# Table of surface energy, work function and density of states near the Fermi level for films with (100) faces

For 10 films with (100) faces, the surface energy, work function and density of states near the Fermi level were calculated with PBE, using VASP 6.6.1, and are collected in the table.

| crystal | crystal structure | film | surface energy (J/m²) | work function (eV) | DOS within 0.2 eV of the Fermi level (states/eV per atom) |
|---|---|---|---|---|---|
| PtSi(100) | Pnma | 11.3 Å | 1.439 | 4.960 | 0.285 |
| PdPtSi2(100) | Pmn2_1 | 3.6 Å | 1.132 | 4.931 | 0.630 |
| PtGe(100) | Pnma | 5.8 Å | 1.210 | 4.872 | 0.583 |
| CoNiRuSi6(100) | Imm2 | 5.7 Å | 1.431 | 4.807 | 0.398 |
| Nb2AsP(100) | Imm2 | 8.5 Å | 2.377 | 4.595 | 0.711 |
| CuAgAu2Sn2(100) | Immm | 8.0 Å | 0.630 | 4.369 | 0.350 |
| PtBi2(100) | I4/mmm | 8.5 Å | 0.535 | 4.352 | 0.555 |
| TaW(100) | Cmmm | 8.1 Å | 3.363 | 3.970 | 1.037 |
| TiNi(100) | Cmcm | 8.4 Å | 2.060 | 3.177 | 1.019 |
| Hf4ZnSi(100) | I422 | 9.9 Å | 2.165 | 3.080 | 0.934 |

- Where the density of states near the Fermi level is higher, the surface energy is usually higher too.
- Not all crystals follow this pattern. For PdPtSi2(100), the density of states near the Fermi level is 0.630 states/eV per atom and thus higher than the 0.285 states/eV per atom of PtSi(100), while the surface energy of PdPtSi2(100) (1.132 J/m²) is lower than that of PtSi(100) (1.439 J/m²).
- For TaW(100) and TiNi(100), the values of density of states near the Fermi level lie close together (1.037 states/eV per atom, 1.019 states/eV per atom), whereas those of surface energy do not (3.363 J/m², 2.060 J/m²).
- The highest density of states near the Fermi level in the table is found for TaW(100) (1.037 states/eV per atom), the lowest for PtSi(100) (0.285 states/eV per atom).